### Calculated volume per atom and band gap of crystals of space group Cmmm

The table below lists the volume per atom and band gap of 13 crystals of space group Cmmm, all calculated with r2SCAN+rVV10 in the unnamed plane-wave code.

```
crystal,volume per atom (Å³),band gap (eV)
V4C3O,9.0,0.0
In3Ni2Ag,18.5,0.0
InMoO4,11.9,0.7
VSnO4,10.9,0.6
ZrGe3O8,10.1,2.7
HfNb3O8,12.0,0.0
Pb3TeS2,29.1,0.4
Ba4Zr5SnO15,14.6,3.5
Nb2O5,13.7,2.0
Zn2CdCo6Si3,11.3,0.0
Mn3Cd2Re3Ge4,17.5,0.0
ZrSi3O8,9.0,3.5
ZnCd2Co6Si3,11.8,0.0
```

Among the 8 crystals that contain oxygen, the mean volume per atom comes to 11.4 Å³, whereas the other crystals average 17.6 Å³. Plotting the band gap against the volume per atom for these crystals would give a scatter with no clear trend.